I calculated the minimum direct gaps of 10 crystals that contain lead with HSE06, using VASP, and put the results in the table below. Before these calculations, the geometries had already been relaxed with PBEsol. The mean atomic mass in the table is taken from the formula and is not a calculation result.

```
crystal            structure  mean atomic mass (u)  minimum direct gap (eV)
ZnPb5SeS5                 P2                 111.7                    1.355
Si3Pb3N8                  R3                  58.4                    1.464
CsPbBr3     cubic perovskite                 116.0                    2.267
Ba2TiPbO6               P4mm                  62.6                    2.989
PbTiO3                  Amm2                  60.6                    3.476
BaTi2PbO6               P4mm                  53.6                    3.495
PbBr2                   Pnma                 122.3                    4.194
SrHfTiPbO6              Pmm2                  61.7                    4.471
Pb3IF5                Cmc2_1                  93.7                    4.617
BaHf2PbO6                 Pm                  79.8                    5.271
```

- The mean atomic mass tells you little about the minimum direct gap in this table. I don't see a consistent pattern.
- Of all the entries, BaHf2PbO6 comes out with the largest minimum direct gap (5.271 eV), while the smallest minimum direct gap belongs to ZnPb5SeS5 (1.355 eV).
- Averaged over the 5 crystals that contain oxygen, the minimum direct gap is 3.940 eV. For the rest it is 2.779 eV.